Listed here are 6 crystals of space group P6_3/m together with their lattice parameter c and elastic constant C13. All values were obtained from PBEsol calculations carried out in the unnamed code.

```
crystal  c (Å)  C13 (GPa)
Sn3As4    4.25       19.9
Si3Sb4    4.31       32.7
Nb3S4     3.34       89.1
Nb3Se4    3.43       71.2
Ge3Sb4    4.36       25.1
Sn3P4     4.07       26.5
```

There is a general tendency for the elastic constant C13 to be lower when the lattice parameter c is larger. Compared with Sn3As4, Si3Sb4 has a larger lattice parameter c (4.31 Å versus 4.25 Å) but a higher elastic constant C13 (32.7 GPa versus 19.9 GPa), contrary to the general pattern. Among these crystals, Nb3S4 shows the highest elastic constant C13 (89.1 GPa), while Sn3As4 shows the lowest (19.9 GPa).